# Crystals that contain nitrogen: maximum zone-centre phonon frequency without LO shift and c-axis Drude plasma energy

Calculations with PBE in VASP 6.6.1 provided the maximum zone-centre phonon frequency without LO shift and c-axis Drude plasma energy for the 6 crystals that contain nitrogen in the following table.

| crystal | structure | max. phonon at Γ, no LO shift (cm⁻¹) | c-axis Drude plasma energy (eV) |
|---|---|---|---|
| TaN | NiAs type | 650.0 | 3.3 |
| HfN | NiAs type | 642.2 | 7.6 |
| HfNbCN | P3m1 | 704.0 | 4.1 |
| HfTiN2 | P4/mmm | 548.0 | 7.7 |
| Ti2N | rutile | 628.9 | 4.9 |
| V2N | rutile | 665.7 | 3.9 |

The maximum zone-centre phonon frequency without LO shift ranges from 548.0 cm⁻¹ for HfTiN2 to 704.0 cm⁻¹ for HfNbCN. On the whole, the maximum zone-centre phonon frequency without LO shift runs against the c-axis Drude plasma energy, with a higher c-axis Drude plasma energy usually accompanied by a lower maximum zone-centre phonon frequency without LO shift. For HfNbCN and TaN, the tendency is reversed. Although HfNbCN has the higher c-axis Drude plasma energy (4.1 eV against 3.3 eV), its maximum zone-centre phonon frequency without LO shift of 704.0 cm⁻¹ is higher than that of TaN, 650.0 cm⁻¹.